**Calculated minimum direct gap and mean nearest-neighbour distance of sheets that contain selenium**

The table below lists the minimum direct gap and mean nearest-neighbour distance of 12 sheets that contain selenium. All values were calculated with r2SCAN+D3(BJ) in the unnamed code.

```
crystal              form  minimum direct gap (eV)  mean nearest-neighbour distance (Å)
Bi2TeSe2         2 layers                     1.10                                 2.94
Bi3SbTe3Se3  single layer                     1.37                                 2.91
Bi2Se3           2 layers                     1.38                                 2.75
Zr2HfSe6         2 layers                     1.47                                 2.67
Bi4SeS5      single layer                     1.75                                 2.60
GaIn5Se6         2 layers                     1.54                                 2.59
GeSn2Se5S        3 layers                     0.66                                 2.59
Hf3SnSe2S6       2 layers                     0.26                                 2.57
Mo5Te2Se8    single layer                     1.47                                 2.55
GaIn2Se3     single layer                     2.25                                 2.51
Mo3TeSeS4        3 layers                     0.71                                 2.44
Ga4Se3S          4 layers                     1.75                                 2.41
```

The minimum direct gap spans a range from 0.26 eV for Hf3SnSe2S6 up to 2.25 eV for GaIn2Se3, which mark the smallest and largest values in the set. There is no clear trend linking the minimum direct gap to the mean nearest-neighbour distance in this set. If you separate out the 3 crystals that contain gallium, their mean minimum direct gap comes to 1.85 eV. The remaining crystals have a mean of 1.13 eV.